This table covers 12 films with (001) faces that contain phosphorus. Its columns give the work function and mean nearest-neighbour distance. The numbers come from r2SCAN calculations run in the unnamed plane-wave code.

```
crystal	crystal structure	film	work function (eV)	mean nearest-neighbour distance (Å)
CoP2(001)	P2_1/c	10.2 Å	5.212	2.16
NbNi4P2(001)	P4_2/mnm	7.0 Å	4.728	2.25
YP5(001)	P2_1/m	15.5 Å	3.875	2.29
Mg3Cu20Hg2P10(001)	–	9 Å, Hg at the surface	4.745	2.30
Mg3Cd2Cu20P10(001)	–	9 Å, Cd at the surface	4.727	2.30
MgCu4P2(001)	–	9 Å, Mg at the surface	4.896	2.31
Ca2Mg3Cu20P10(001)	–	9 Å, Ca at the surface	4.194	2.32
WP(001)	Pnma	12.5 Å	4.882	2.45
NbPS(001)	Immm	18.0 Å	5.305	2.47
NbPSe(001)	Immm	12.4 Å	5.143	2.54
InP(001)	rock salt	13.6 Å	4.718	2.71
YP(001)	rock salt	16.8 Å	4.039	2.81
```

- Let us start with the work function. NbPS(001) has the largest work function in the table, at 5.305 eV. YP5(001) has the smallest, at 3.875 eV.
- Sorting the crystals by mean nearest-neighbour distance does not sort them by work function. No clear link between the two appears here.
- Now split the table into two groups. 3 crystals contain niobium. Their mean work function is 5.059 eV. The remaining crystals have a mean work function of 4.588 eV.
- Look at YP5(001) and Mg3Cd2Cu20P10(001). They nearly share the same mean nearest-neighbour distance: 2.29 Å against 2.30 Å. But the work function of YP5(001) is 3.875 eV, while that of Mg3Cd2Cu20P10(001) is 4.727 eV.